Degree of spin polarisation near the Fermi level and net spin moment per atom of crystals that contain cobalt

Below are calculated values of the degree of spin polarisation near the Fermi level and net spin moment per atom for 9 crystals that contain cobalt, obtained with vdW-DF-C09 in SIESTA. The geometries used here come from earlier relaxations with PBE. The column of mean atomic masses is derived from the formulas, not from the calculations.

| crystal | structure | degree of spin polarisation (%) | mean atomic mass (u) | net moment per atom (μB) |
|---|---|---|---|---|
| Fe5Co2Ni2Pd | P4/mmm | 74.3 | 62.1 | 1.88 |
| Mn2CoAgSb2 | R3m | 74.2 | 86.7 | 1.34 |
| Co6Pd | C2/m | 73.4 | 65.7 | 1.47 |
| CoNiPd | I4mm | 69.6 | 74.7 | 0.92 |
| CoPt | R-3m | 66.7 | 127.0 | 1.08 |
| Fe2Co2N | P4/mmm | 41.4 | 48.7 | 1.55 |
| Co2Ru | CdI2 type | 23.6 | 73.0 | 0.91 |
| CoRh | R-3m | 21.9 | 80.9 | 1.08 |
| CoRu7 | Pmmm | 2.7 | 95.8 | 0.09 |

Of all the crystals listed, Fe5Co2Ni2Pd has the highest degree of spin polarisation near the Fermi level (74.3 %) and CoRu7 the lowest (2.7 %). As a rule, though not in every case, the crystals with a larger net spin moment per atom are also those with a higher degree of spin polarisation near the Fermi level. Fe2Co2N and Mn2CoAgSb2 run against this tendency. Although the net spin moment per atom of Fe2Co2N is larger, 1.55 μB as against 1.34 μB, its degree of spin polarisation near the Fermi level (41.4 %) is lower than that of Mn2CoAgSb2 (74.2 %).